## Computed mean nearest-neighbour distance, formation energy and density for crystals that contain arsenic

The table lists the calculated mean nearest-neighbour distance, formation energy and density of 13 crystals that contain arsenic, obtained at the MACE-MPA-0 level with MACE. No calculation was needed for the mean atomic mass, which followed from each formula.

| crystal | structure | mean nearest-neighbour distance (Å) | formation energy (eV/atom) | density (g/cm³) | mean atomic mass (u) |
|---|---|---|---|---|---|
| NiReAs | half-Heusler | 2.4529 | 0.6955 | 11.69 | 107 |
| In3AsN2 | Imm2 | 2.2702 | 0.0484 | 6.35 | 75 |
| Ga2InAsN2 | I-4m2 | 2.1249 | -0.0883 | 5.96 | 60 |
| Al2BSbAs2 | Imm2 | 2.2718 | -0.1140 | 4.30 | 56 |
| Ga2In3As3P2 | R3m | 2.5201 | -0.2727 | 4.91 | 77 |
| TaNb4As5 | C2/m | 2.5930 | -0.3264 | 8.44 | 93 |
| AlGa2InAs4 | Cm | 2.5035 | -0.3395 | 4.79 | 73 |
| Ga5As3P2 | R3m | 2.4277 | -0.3764 | 4.69 | 64 |
| Al4AsPS3 | P-6m2 | 2.4500 | -0.3997 | 2.91 | 34 |
| Sr2Ag2PbAs | P-6m2 | 2.9678 | -0.5329 | 6.54 | 112 |
| Li9SbAs2 | Immm | 2.6796 | -0.6633 | 2.97 | 28 |
| ScAlAs2 | I4_1/amd | 2.5971 | -0.6953 | 4.65 | 55 |
| Y5ScAs3Te3 | Cm | 2.8827 | -1.4899 | 5.75 | 91 |

The formation energy ranged from -1.4899 eV/atom for Y5ScAs3Te3 to 0.6955 eV/atom for NiReAs. The mean nearest-neighbour distance and the formation energy tended to move in opposite directions in this table.

A counterexample came from NiReAs and Al2BSbAs2: with 2.4529 Å the mean nearest-neighbour distance of NiReAs was larger than the 2.2718 Å of Al2BSbAs2, but its formation energy of 0.6955 eV/atom was higher than -0.1140 eV/atom. NiReAs and Al4AsPS3 had nearly the same mean nearest-neighbour distance, 2.4529 Å and 2.4500 Å, but clearly different formation energies: 0.6955 eV/atom and -0.3997 eV/atom. Whether every one of these crystals could be made was not something the calculations could answer. Some were known only on paper.